We calculated the mean nearest-neighbour distance and entropy at 298 K of 9 crystals of space group Pm-3m that contain hydrogen with PBEsol in VASP 6.6.1. The table gives the values.

```
crystal  mean nearest-neighbour distance (Å)  entropy at 298 K (J/(K·mol of atoms))
K4H3Cl                                 2.948                                   31.3
Na4HF3                                 2.329                                   24.2
Cs4HF3                                 3.001                                   43.9
Ti3NbH8                                1.905                                    9.8
Lu3TiH8                                1.993                                   13.1
K4HCl3                                 3.084                                   39.3
TiNb3H8                                1.917                                   10.6
K4HF3                                  2.678                                   31.5
LuTi3H8                                1.933                                   10.5
```

On the whole, the entropy at 298 K was higher where the mean nearest-neighbour distance was larger, although the tendency was not strict. Comparing K4H3Cl with K4HF3 went against the tendency: the mean nearest-neighbour distance of K4H3Cl was larger (2.948 Å against 2.678 Å), yet its entropy at 298 K was lower (31.3 J/(K·mol of atoms) against 31.5 J/(K·mol of atoms)). K4HCl3 gave the largest mean nearest-neighbour distance of all the crystals listed (3.084 Å), and Ti3NbH8 gave the smallest mean nearest-neighbour distance (1.905 Å).